## Crystals that contain oxygen: calculated band gap and effective electron mass

We used GPAW with PBEsol to calculate the band gap and effective electron mass of 6 crystals that contain oxygen, and the table summarizes what came out. Each structure was first relaxed with PBE, and these calculations started from the result. Unlike the other columns, the mean atomic mass comes straight from the chemical formula and was not calculated.

| crystal | band gap (eV) | electron mass (mₑ) | mean atomic mass (u) |
|---|---|---|---|
| BaHfAl2O6 (R32) | 3.085 | 0.5 | 47 |
| Zr3GeO8 (Amm2) | 2.472 | 0.7 | 40 |
| SnPbO3 (C2/m) | 1.211 | 0.3 | 75 |
| HfSi2GeO8 (Pmmm) | 1.529 | 0.4 | 36 |
| Si3SnO8 (Immm) | 3.224 | 0.3 | 28 |
| MgCO3 (R-3c) | 4.923 | 1.1 | 17 |

Across the table, the band gap ranges from 1.211 eV for SnPbO3 to 4.923 eV for MgCO3. As a rule, though not in every case, the crystals with a higher mean atomic mass are those with a smaller band gap. A counterexample is BaHfAl2O6, whose mean atomic mass (47 u) is higher than that of HfSi2GeO8 (36 u) but whose band gap (3.085 eV) is larger than the value for HfSi2GeO8 (1.529 eV). Measured band gaps are usually larger than those calculated with PBEsol.